**Computed density, Fermi velocity, density of states near the Fermi level and volume per atom for crystals that contain aluminium**

Below are the density, Fermi velocity, density of states near the Fermi level and volume per atom of 10 crystals that contain aluminium. All values come from calculations with PBE in CP2K.

| crystal | structure | density (g/cm³) | mean Fermi velocity (×10⁵ m/s) | DOS within 0.2 eV of the Fermi level (states/eV per atom) | volume per atom (Å³) |
|---|---|---|---|---|---|
| Hf2AlCu | P4/mmm | 10.5 | 3.680 | 0.642 | 17.8 |
| AlCuPtRh | F-43m | 11.3 | 3.746 | 0.748 | 14.3 |
| AlCu2Ag | P2/m | 7.5 | 9.313 | 0.298 | 14.4 |
| AlCuIrRu | P4mm | 11.8 | 2.663 | 0.903 | 13.5 |
| AlP | rock salt | 2.9 | 6.576 | 0.335 | 16.3 |
| AlCdNiCu | F-43m | 7.5 | 8.281 | 0.398 | 14.4 |
| TiAl | CsCl type | 3.8 | 2.734 | 1.177 | 16.2 |
| Sc2AlGa | Cmmm | 4.0 | 3.137 | 0.615 | 19.2 |
| Al2W | antifluorite | 6.9 | 3.780 | 1.132 | 19.0 |
| AlAg | P3m1 | 6.5 | 8.954 | 0.263 | 17.2 |

Crystals with a higher Fermi velocity mostly have a lower density of states near the Fermi level. Compare Al2W and Sc2AlGa. Although the Fermi velocity of Al2W is higher (3.780 ×10⁵ m/s against 3.137 ×10⁵ m/s), its density of states near the Fermi level (1.132 states/eV per atom) is higher than the 0.615 states/eV per atom of Sc2AlGa. The highest Fermi velocity in the table belongs to AlCu2Ag (9.313 ×10⁵ m/s), the lowest to AlCuIrRu (2.663 ×10⁵ m/s).